## Computed band gaps of crystals of space group C2/m

This table holds calculated band gaps for 8 crystals of space group C2/m. The calculations used PBE0@PBE and were run in GPAW. The crystal structures used here had been relaxed beforehand with r2SCAN. I did not calculate the mean atomic mass. It comes directly from the chemical formula.

\begin{tabular}{lrr}
\hline
crystal & mean atomic mass (u) & band gap (eV) \\
\hline
HfO2 & 70.2 & 7.53 \\
Al2O3 & 20.4 & 7.31 \\
LuYO3 & 62.4 & 6.66 \\
Cs3Mg3Br7Cl2 & 73.5 & 5.88 \\
Ga2O3 & 37.5 & 4.72 \\
TaNO & 70.3 & 4.21 \\
In2O3 & 55.5 & 3.14 \\
HfMoN2O2 & 55.7 & 2.60 \\
\hline
\end{tabular}

In this set, HfO2 has the largest band gap and HfMoN2O2 the smallest band gap, with values of 7.53 eV and 2.60 eV. There is no clear trend linking the band gap to the mean atomic mass in these results. Along Al2O3 7.31 eV, Ga2O3 4.72 eV, In2O3 3.14 eV, where one element moves down its group, the band gap falls step by step.